Gallium-doped crystals: calculated change in volume per atom and substitution energy

For 15 gallium-doped crystals, the table shows the change in volume per atom and substitution energy. These were obtained from r2SCAN+rVV10 calculations in the unnamed code.

\begin{tabular}{lrrrr}
\hline
crystal & crystal structure & defect & change in volume (\%) & substitution energy (eV) \\
\hline
MgB2 & P6/mmm & Ga-doped, cell of 72 atoms & 2.0 & 2.142 \\
In2Si2O7 & C2/m & Ga-doped, cell of 44 atoms & 1.6 & 5.960 \\
MoS2 & P6\_3/mmc & Ga-doped, cell of 24 atoms & 1.4 & 4.873 \\
LaNi2SiSn & I4mm & Ga-doped, cell of 25 atoms & 0.9 & 0.383 \\
HfNi2Si2 & I4/mmm & Ga-doped, cell of 25 atoms & 0.8 & 0.937 \\
FeSi & CsCl type & Ga-doped, cell of 32 atoms & 0.6 & 0.488 \\
AlAs & NiAs type & Ga-doped, cell of 48 atoms & 0.3 & 0.766 \\
Al8SbAs7 & C2 & Ga-doped, cell of 32 atoms & -0.1 & 0.291 \\
InSe & R3m & Ga-doped, cell of 28 atoms & -0.1 & 3.266 \\
NaCdSb & Pnma & Ga-doped, cell of 24 atoms & -0.8 & 0.647 \\
InAs & wurtzite & Ga-doped, cell of 36 atoms & -1.2 & -0.023 \\
PbO & Pbcm & Ga-doped, cell of 32 atoms & -1.3 & 0.355 \\
SnSb2Te4 & R-3m & Ga-doped, cell of 28 atoms & -2.4 & 0.251 \\
SnO & P4/nmm & Ga-doped, cell of 32 atoms & -2.9 & 0.410 \\
PbO2 & Pa-3 & Ga-doped, cell of 24 atoms & -3.3 & -0.206 \\
\hline
\end{tabular}

Crystals with a higher substitution energy mostly have a larger change in volume per atom as well. There are exceptions. Ga-doped InSe and Ga-doped LaNi2SiSn go against this tendency. The substitution energy of Ga-doped InSe is higher, 3.266 eV against 0.383 eV. Yet its change in volume per atom is smaller, -0.1 % against 0.9 %. The substitution energy is highest for Ga-doped In2Si2O7, with 5.960 eV. It is lowest for Ga-doped PbO2, with -0.206 eV. The 3 crystals that contain indium have a mean substitution energy of 3.068 eV. For the others, the mean is 0.945 eV.

All defects here carry no charge. The energies refer to exchange of atoms with the pure elements.